Mean nearest-neighbour distance, bulk modulus and elastic constant C13 in crystals that contain sulfur from calculations

This table lists the mean nearest-neighbour distance, bulk modulus and elastic constant C13 of 17 crystals that contain sulfur. The values were calculated with PET-OMAD-S in UPET 0.3.1.

```
crystal	mean nearest-neighbour distance (Å)	bulk modulus (GPa)	C13 (GPa)
NaAg2SbS4 (I-42m)	2.46	39	37.78
CdCu4S5 (R3m)	2.25	83	66.30
CdCu3Se2S2 (P3m1)	2.29	73	63.11
Ti5S4 (I4/m)	2.44	100	50.77
Cd2SeS (R3m)	2.55	55	39.85
Zn3HgSeS3 (P3m1)	2.36	66	43.91
LiBS2 (I-42d)	2.05	70	53.09
Mg8Te3Se4S (R-3m)	2.77	59	35.83
Mg4TeSe2S (P3m1)	2.55	45	32.22
ZnInPS (R3m)	2.39	66	38.48
Nb2S5 (I4/mmm)	2.32	57	44.74
Zn2CdHg3Se3S3 (P31m)	2.44	58	40.00
CdZnS2 (P3m1)	2.37	66	46.12
Be3Cd3Se2S4 (P3m1)	2.26	65	45.00
KNbS2 (P6_3/mmc)	2.64	75	37.08
LiMoS2 (R-3m)	2.46	81	59.49
PdS (P4_2/mmc)	2.31	105	112.74
```

- Of all crystals in the table, Mg8Te3Se4S has the largest mean nearest-neighbour distance, at 2.77 Å. LiBS2 has the smallest mean nearest-neighbour distance, at 2.05 Å.
- Crystals with a higher elastic constant C13 tend to have a smaller mean nearest-neighbour distance. This is a general trend and not a strict rule.
- The trend does not hold for LiMoS2 and Zn3HgSeS3. LiMoS2 has an elastic constant C13 of 59.49 GPa, while Zn3HgSeS3 has 43.91 GPa. However, LiMoS2 has a mean nearest-neighbour distance of 2.46 Å, which is larger than the 2.36 Å of Zn3HgSeS3.